Calculated net spin moment per atom, mean nearest-neighbour distance and degree of spin polarisation near the Fermi level of crystals of three elements

For 7 crystals of three elements, the table gives the net spin moment per atom, mean nearest-neighbour distance and degree of spin polarisation near the Fermi level as calculated with PBE in VASP 6.6.1.

```
crystal  structure  net moment per atom (μB)  mean nearest-neighbour distance (Å)  degree of spin polarisation (%)
CoNi3N         R3m                     0.076                               1.7441                             19.7
MgCu4O5        R3m                     0.081                               1.9574                             12.4
ZrCrF6       Fm-3m                     0.500                               2.0383                            100.0
SrMnSn2     I4/mmm                     0.832                               2.9948                             16.1
Co2NiAg     I4/mmm                     1.005                               2.5652                             76.7
MnFeNi2      I-4m2                     1.839                               2.5125                             32.9
SmZnSi      P4/nmm                     2.002                               2.7728                             96.2
```

A larger mean nearest-neighbour distance is, for the most part, accompanied by a larger net spin moment per atom. SrMnSn2 and MnFeNi2 depart from this pattern. The mean nearest-neighbour distance is larger for SrMnSn2 (2.9948 Å) than for MnFeNi2 (2.5125 Å), yet the net spin moment per atom of SrMnSn2, at 0.832 μB, is smaller than the 1.839 μB found for MnFeNi2. The largest mean nearest-neighbour distance in the table belongs to SrMnSn2, the smallest mean nearest-neighbour distance to CoNi3N.